This page collects calculated minimum direct gaps for 10 crystals that contain gallium. The calculations were carried out in SIESTA 5.4.2 at the PBE level. All structures had been relaxed beforehand, with r2SCAN. No calculation is needed for the mean atomic mass, which is given by the formula.

| crystal | minimum direct gap (eV) | mean atomic mass (u) |
|---|---|---|
| AlGaIn4As6 (Cm) | 0.16 | 84 |
| Ga5In2As7 (Cm) | 0.19 | 79 |
| AgGaS2 (I-42d) | 1.25 | 60 |
| GaCuW2O8 (P2) | 0.65 | 52 |
| Y2Sc2Ga2InN7 (Imm2) | 1.14 | 44 |
| YSc2GaN4 (I4/mmm) | 0.50 | 38 |
| AlGa2PN2 (I-4m2) | 0.46 | 38 |
| AlGaO3 (Cc) | 3.37 | 29 |
| Sc2AlGaO6 (Cm) | 2.85 | 28 |
| AlGaBN3 (P3m1) | 3.49 | 25 |

A tendency can be seen for the minimum direct gap to be smaller in crystals whose mean atomic mass is higher. An exception is found for AgGaS2 and AlGa2PN2: the mean atomic mass of AgGaS2 is higher (60 u against 38 u), yet its minimum direct gap is larger (1.25 eV against 0.46 eV). For AlGaBN3, a minimum direct gap of 3.49 eV is calculated, which is the largest in the table. The smallest minimum direct gap is that of AlGaIn4As6, 0.16 eV.